## Grüneisen parameter and refractive index across crystals that contain selenium

The values below are calculated with PBEsol in VASP and cover the Grüneisen parameter and refractive index of 12 crystals that contain selenium.

| crystal | Grüneisen parameter at 300 K | long-wavelength refractive index |
|---|---|---|
| Na8Se3S (Pm-3m) | 1.293 | 1.967 |
| RbLiSe (P4/nmm) | 1.354 | 2.053 |
| Mg4TeSe3 (Cm) | 0.352 | 2.238 |
| Sr4Te3Se (Pm-3m) | 1.568 | 2.461 |
| BeCdSeS (P3m1) | 0.712 | 2.498 |
| MgZn2Se3 (I-4m2) | 0.669 | 2.525 |
| Mg5Se4S (Immm) | 1.702 | 2.530 |
| Al2CdSe4 (I-4) | 0.599 | 2.546 |
| Ca4Te3Se (Pm-3m) | 1.609 | 2.578 |
| Be2TeSe (P-4m2) | 0.875 | 2.631 |
| Zn3BeSe4 (P-43m) | 0.839 | 2.645 |
| BPSe4 (I-4) | 0.537 | 2.916 |

Knowing the refractive index of a crystal here says little about its Grüneisen parameter. The highest refractive index belongs to BPSe4, with 2.916. At the other end, the refractive index of Na8Se3S is lowest, with 1.967. Close agreement in refractive index, 2.461 for Sr4Te3Se and 2.498 for BeCdSeS, comes with a clear difference in Grüneisen parameter, 1.568 and 0.712.